We calculated the transverse speed of sound and longitudinal speed of sound of 12 crystals that contain germanium. The method was MACE-MPA-0+D3(BJ), and the program was MACE. The results are in the table.

```
crystal            transverse speed of sound (km/s)  longitudinal speed of sound (km/s)
HfSi2GeO8 (P-1)                               4.796                               8.353
Zr3GeO8 (Cmmm)                                3.974                               7.505
HfGe2SnO8 (Cmm2)                              3.773                               6.780
ZrHfSiGeO8 (I-4)                              3.749                               7.227
ZrHfGe2O8 (I-4)                               3.641                               6.964
HfGeO4 (P2_1/c)                               3.560                               6.421
ZrGeO4 (P4/nbm)                               3.523                               7.387
Zr3Ge3N8 (Imm2)                               3.269                               6.508
HfGeO4 (P2_12_12)                             3.114                               6.013
MgCdGe2P4 (I-4)                               2.454                               5.372
GePbN2O (Cm)                                  1.691                               3.227
Hg2GeSnAs3P (P1)                              1.409                               3.161
```

HfSi2GeO8 had the highest longitudinal speed of sound in the table, 8.353 km/s. Hg2GeSnAs3P had the lowest, 3.161 km/s. Transverse speed of sound and longitudinal speed of sound tended to rise together. A higher transverse speed of sound usually came with a higher longitudinal speed of sound. An exception appeared with HfGe2SnO8. Its transverse speed of sound of 3.773 km/s exceeded the 3.523 km/s of ZrGeO4. Its longitudinal speed of sound of 6.780 km/s was nonetheless lower than that of ZrGeO4, which was 7.387 km/s. The 9 crystals that contain oxygen had a mean longitudinal speed of sound of 6.653 km/s. The others averaged 5.014 km/s.